Table of defect formation energy, outward shift of the neighbours and maximum shift of a host atom for point defects in crystals that contain calcium

Calculations with r2SCAN in the unnamed code gave the defect formation energy, outward shift of the neighbours and maximum shift of a host atom of 10 point defects in crystals that contain calcium, which are listed in the table.

```
crystal	crystal structure	defect	defect formation energy (eV)	mean outward shift of neighbours (Å)	max. shift of a host atom (Å)
CaMgHf2P4	P4/mmm	Ca-on-Mg antisite, cell of 64 atoms	-1.193	0.086	0.09
CaCdSi2O6	C2/c	Cd-on-Ca antisite, cell of 40 atoms	4.565	-0.031	0.14
CaNbPd6	P4/mmm	Pd vacancy (next to 4 Nb and 8 Pd), cell of 31 atoms	1.878	-0.063	0.10
Sr3CaSi8	R32	Si vacancy (site 1 of 2), cell of 23 atoms	1.193	-0.044	0.57
CaC2	I4/mmm	C vacancy, cell of 47 atoms	2.961	-0.364	0.36
CaCl2O4	–	O vacancy, sheet, cell of 27 atoms	0.269	-0.594	0.60
CaAl8Au4Si	P4mm	Au-on-Al antisite (site 1 of 4), cell of 28 atoms	-0.095	0.083	0.10
CaMg2	P6_3/mmc	Ca-on-Mg antisite (12-fold site), cell of 36 atoms	0.929	0.093	0.13
Ca3La3Pb2	R-3m	La vacancy, cell of 31 atoms	0.966	-0.166	0.39
BaCaAu2Sb2	P-3m1	Ca vacancy, cell of 23 atoms	3.482	-0.025	0.11
```

In most pairs of crystals, the one with the larger maximum shift of a host atom had the smaller outward shift of the neighbours. An example that did not follow was the Ca-on-Mg antisite in CaMg2 against the Pd vacancy in CaNbPd6. The maximum shift of a host atom was 0.13 Å for the Ca-on-Mg antisite in CaMg2 and 0.10 Å for the Pd vacancy in CaNbPd6, yet the outward shift of the neighbours of the Ca-on-Mg antisite in CaMg2 (0.093 Å) was larger than that of the Pd vacancy in CaNbPd6 (-0.063 Å). Of all entries, the O vacancy in CaCl2O4 had the largest maximum shift of a host atom, at 0.60 Å, and the Ca-on-Mg antisite in CaMgHf2P4 the smallest, at 0.09 Å. The defects were neutral, and their energies are for atoms exchanged with the pure elements.